### Density, volume per atom, phonon-limited resistivity at 300 K and electron mean free path at 300 K of crystals of space group P6/mmm

All entries are calculated values: the density, volume per atom, phonon-limited resistivity at 300 K and electron mean free path at 300 K of 15 crystals of space group P6/mmm, computed with r2SCAN using the unnamed plane-wave code.

```json
[
  {"crystal": "NaAu2", "density (g/cm³)": 12.131, "volume per atom (Å³)": 19.02, "resistivity from phonons at 300 K (μΩ cm)": 4.30, "electron mean free path at 300 K (nm)": 27.48},
  {"crystal": "Ni3CuSn2", "density (g/cm³)": 8.319, "volume per atom (Å³)": 15.87, "resistivity from phonons at 300 K (μΩ cm)": 7.45, "electron mean free path at 300 K (nm)": 22.13},
  {"crystal": "SrPt6B2", "density (g/cm³)": 14.093, "volume per atom (Å³)": 16.75, "resistivity from phonons at 300 K (μΩ cm)": 8.41, "electron mean free path at 300 K (nm)": 19.72},
  {"crystal": "YCu5", "density (g/cm³)": 7.740, "volume per atom (Å³)": 14.54, "resistivity from phonons at 300 K (μΩ cm)": 8.87, "electron mean free path at 300 K (nm)": 11.12},
  {"crystal": "In2Ni3Sn", "density (g/cm³)": 8.551, "volume per atom (Å³)": 16.97, "resistivity from phonons at 300 K (μΩ cm)": 9.22, "electron mean free path at 300 K (nm)": 14.44},
  {"crystal": "KAu2", "density (g/cm³)": 8.585, "volume per atom (Å³)": 27.92, "resistivity from phonons at 300 K (μΩ cm)": 12.33, "electron mean free path at 300 K (nm)": 18.93},
  {"crystal": "CsAu2", "density (g/cm³)": 8.778, "volume per atom (Å³)": 33.22, "resistivity from phonons at 300 K (μΩ cm)": 14.76, "electron mean free path at 300 K (nm)": 18.98},
  {"crystal": "BaAu2", "density (g/cm³)": 10.354, "volume per atom (Å³)": 28.40, "resistivity from phonons at 300 K (μΩ cm)": 18.60, "electron mean free path at 300 K (nm)": 13.77},
  {"crystal": "Ti4Al3", "density (g/cm³)": 3.997, "volume per atom (Å³)": 16.17, "resistivity from phonons at 300 K (μΩ cm)": 23.41, "electron mean free path at 300 K (nm)": 8.08},
  {"crystal": "BaAu5", "density (g/cm³)": 13.959, "volume per atom (Å³)": 22.25, "resistivity from phonons at 300 K (μΩ cm)": 28.83, "electron mean free path at 300 K (nm)": 5.16},
  {"crystal": "LaZn5", "density (g/cm³)": 7.221, "volume per atom (Å³)": 17.85, "resistivity from phonons at 300 K (μΩ cm)": 30.73, "electron mean free path at 300 K (nm)": 6.33},
  {"crystal": "Hf", "density (g/cm³)": 13.440, "volume per atom (Å³)": 22.05, "resistivity from phonons at 300 K (μΩ cm)": 35.68, "electron mean free path at 300 K (nm)": 5.12},
  {"crystal": "Nb4Al3", "density (g/cm³)": 6.405, "volume per atom (Å³)": 16.76, "resistivity from phonons at 300 K (μΩ cm)": 49.90, "electron mean free path at 300 K (nm)": 2.39},
  {"crystal": "Ta4Al3", "density (g/cm³)": 11.536, "volume per atom (Å³)": 16.55, "resistivity from phonons at 300 K (μΩ cm)": 52.81, "electron mean free path at 300 K (nm)": 2.68},
  {"crystal": "Ti", "density (g/cm³)": 4.672, "volume per atom (Å³)": 17.01, "resistivity from phonons at 300 K (μΩ cm)": 56.92, "electron mean free path at 300 K (nm)": 3.79}
]
```

Ti and NaAu2 mark the two ends of the phonon-limited resistivity at 300 K range, at 56.92 μΩ cm and 4.30 μΩ cm respectively. A higher phonon-limited resistivity at 300 K is, for most entries, accompanied by a shorter electron mean free path at 300 K. One exception concerns CsAu2 and YCu5. The phonon-limited resistivity at 300 K is higher for CsAu2 (14.76 μΩ cm) than for YCu5 (8.87 μΩ cm), whereas the electron mean free path at 300 K is longer for CsAu2 (18.98 nm) than for YCu5 (11.12 nm). The comparison of Ti with Nb4Al3 also departs from the trend. Although the phonon-limited resistivity at 300 K of Ti is higher (56.92 μΩ cm compared with 49.90 μΩ cm), its electron mean free path at 300 K of 3.79 nm is longer than the 2.39 nm found for Nb4Al3. For the crystals that contain aluminium, 3 in number, the phonon-limited resistivity at 300 K averages 42.04 μΩ cm. The others average 19.68 μΩ cm.